# Computed maximum shift of a host atom and defect formation energy for point defects in crystals that contain tin

The table lists 14 point defects in crystals that contain tin. For each crystal it gives the maximum shift of a host atom and defect formation energy. All values were calculated with PBE in VASP 6.6.1.

```
crystal	crystal structure	defect	max. shift of a host atom (Å)	defect formation energy (eV)
CdMoSnO6	P312	O vacancy, cell of 26 atoms	0.314	3.5
ZrGeSn2O8	I-4	O vacancy (next to 2 Sn and 1 Zr), cell of 23 atoms	0.452	3.1
Si7SnC8	Pm	Si vacancy (site 5 of 7), cell of 31 atoms	0.795	6.1
AgSnSe2	R-3m	Se-on-Sn antisite, cell of 28 atoms	0.147	1.7
SiSn3O8	Cmmm	O vacancy (next to 1 Si), cell of 23 atoms	0.648	3.6
La2SnPbO6	R-3	La vacancy, cell of 29 atoms	0.575	9.3
Sn3N4	Fd-3m	Sn vacancy (6-fold site), cell of 27 atoms	0.169	7.2
Sn4Te2SeS	P2/m	S-on-Se antisite, −1.5% biaxial strain in the (001) plane, cell of 32 atoms	0.078	0.1
KInSn	half-Heusler	Sn-on-In antisite, cell of 24 atoms	0.051	0.0
Si5Sn3	P-43m	Si vacancy (next to 1 Si and 3 Sn), cell of 31 atoms	0.313	2.1
Cu2ZnSnS4	I-4	Cu vacancy (site 1 of 2), cell of 31 atoms	0.077	0.8
HfGeSn2O8	Imm2	O vacancy (site 2 of 4), cell of 35 atoms	0.378	4.0
Ni3Sn2S2	R-3m	Sn-on-S antisite, cell of 28 atoms	0.259	1.6
InAuPd3Sn	P3m1	Pd vacancy (next to 3 Au, 2 In, 3 Pd and 3 Sn), cell of 35 atoms	0.151	0.6
```

The largest maximum shift of a host atom belongs to the Si vacancy in Si7SnC8, with 0.795 Å. The smallest belongs to the Sn-on-In antisite in KInSn, with 0.051 Å. The maximum shift of a host atom mostly grows with the defect formation energy. A few crystals may break this pattern. An exception: the Sn vacancy in Sn3N4 has a defect formation energy of 7.2 eV, above the 3.1 eV of the O vacancy in ZrGeSn2O8. Its maximum shift of a host atom, 0.169 Å, is smaller than the 0.452 Å of the O vacancy in ZrGeSn2O8. Consider the 3 crystals that contain silicon. On average their maximum shift of a host atom is 0.585 Å. The other crystals average 0.241 Å. Each defect is neutral. Its energy assumes that atoms come from or go to the pure elements.